This table contains calculated densities of states near the Fermi level for 15 crystals of space group Pnma. Method: PBE. Program: FLEUR. All structures had been relaxed with PBEsol before these calculations. The mean atomic mass derives from the composition alone and was not part of the calculations.

| crystal | DOS within 0.2 eV of the Fermi level (states/eV per atom) | mean atomic mass (u) |
|---|---|---|
| PdSn | 0.23 | 112.56 |
| PtSi | 0.22 | 111.58 |
| WP | 0.39 | 107.41 |
| HfSi | 0.22 | 103.29 |
| ZrGe | 0.23 | 81.93 |
| YNi | 0.75 | 73.80 |
| MnAs | 0.55 | 64.93 |
| MoP | 0.51 | 63.46 |
| ZrSi | 0.26 | 59.65 |
| PdB | 0.39 | 58.62 |
| CrP | 0.82 | 41.48 |
| TiSi | 0.29 | 37.98 |
| FeB | 0.77 | 33.33 |
| MnB | 0.55 | 32.87 |
| CrB | 0.82 | 31.40 |

Where the density of states near the Fermi level is higher, the mean atomic mass is mostly lower. Against the trend, YNi, although its density of states near the Fermi level (0.75 states/eV per atom) is higher than that of TiSi (0.29 states/eV per atom), has a mean atomic mass of 73.80 u, which is higher than the 37.98 u of TiSi.

Splitting the table into the 4 crystals that contain silicon and the rest gives a mean density of states near the Fermi level of 0.25 states/eV per atom for the first group and 0.55 states/eV per atom for the second. The values CrP 0.82 states/eV per atom, MoP 0.51 states/eV per atom, WP 0.39 states/eV per atom show a fall in density of states near the Fermi level with each step down the group.